We collect here the change in volume per atom, substitution energy and distance to the site's neighbours of 8 iron-doped crystals. Each value was computed with SevenNet-0+D3(BJ) using SevenNet 0.13.0.

```
crystal   crystal structure                                                              defect  change in volume (%)  substitution energy (eV)  mean distance to neighbours (Å)
WMoS4                 P-6m2                                          Fe-doped, cell of 24 atoms                   1.3                     2.533                             2.33
WMo3S8                 Imm2                                          Fe-doped, cell of 24 atoms                   0.5                     2.324                             2.33
Mo4Se3S5               P3m1                                          Fe-doped, cell of 36 atoms                  -0.1                     2.115                             2.38
MoSe2              P6_3/mmc                                          Fe-doped, cell of 24 atoms                  -0.7                     2.002                             2.45
Ga4Se3S                P3m1  Fe-doped, +2% biaxial strain in the (0001) plane, cell of 32 atoms                  -1.3                     1.659                             2.33
Ga3InSe4               P3m1                                          Fe-doped, cell of 32 atoms                  -0.5                     1.656                             2.34
GaInP2                   Cm                                          Fe-doped, cell of 32 atoms                  -2.0                     0.677                             2.16
CuInS2                I-42d                                          Fe-doped, cell of 32 atoms                  -2.4                     0.491                             2.27
```

Where the substitution energy is higher, the change in volume per atom is usually larger as well. One exception concerns Fe-doped MoSe2 and Fe-doped Ga3InSe4. Of the two, Fe-doped MoSe2 has the higher substitution energy, at 2.002 eV compared with 1.656 eV. Its change in volume per atom of -0.7 % is nevertheless smaller than the -0.5 % found for Fe-doped Ga3InSe4. Across the table, the substitution energy is highest for Fe-doped WMoS4 and lowest for Fe-doped CuInS2. The two values are 2.533 eV and 0.491 eV. Each defect is taken as neutral. Its energy is defined for atoms exchanged with the pure elements.